**Films with (010) faces and their calculated ionisation energy, electron affinity and band gap**

For 7 films with (010) faces, the table gives the ionisation energy, electron affinity and band gap as obtained from RPBE calculations carried out with VASP. Before these calculations, the structures were relaxed with a different method, PBEsol.

\begin{tabular}{lrrrrr}
\hline
crystal & crystal structure & film & ionisation energy (eV) & electron affinity (eV) & band gap (eV) \\
\hline
ZnCdF4(010) & Cmmm & 14.0 Å & 7.87 & 5.00 & 2.88 \\
Ta2O5(010) & Cmmm & 6.5 Å & 5.44 & 3.43 & 2.01 \\
TaAlO4(010) & C2/c & 15.0 Å & 6.81 & 3.68 & 3.13 \\
Ge2SeS(010) & Cm & 7.7 Å & 4.75 & 3.90 & 0.86 \\
CaH2(010) & Pnma & 7.1 Å & 4.30 & 1.14 & 3.16 \\
PbF2(010) & Pnma & 3.9 Å & 6.66 & 2.10 & 4.56 \\
PtI2(010) & P2\_1/c & 8.5 Å & 5.38 & 4.75 & 0.64 \\
\hline
\end{tabular}

The largest band gap in the table belongs to PbF2(010) (4.56 eV), the smallest to PtI2(010) (0.64 eV). Crystals with a larger band gap tend to have a smaller electron affinity, although the trend is not without exceptions. An exception is found in ZnCdF4(010) and Ge2SeS(010), where the crystal with the larger band gap, ZnCdF4(010) (2.88 eV against 0.86 eV), has the larger electron affinity, 5.00 eV against 3.90 eV. TaAlO4(010) and CaH2(010) have nearly the same band gap (3.13 eV and 3.16 eV), but clearly different values of electron affinity, 3.68 eV and 1.14 eV.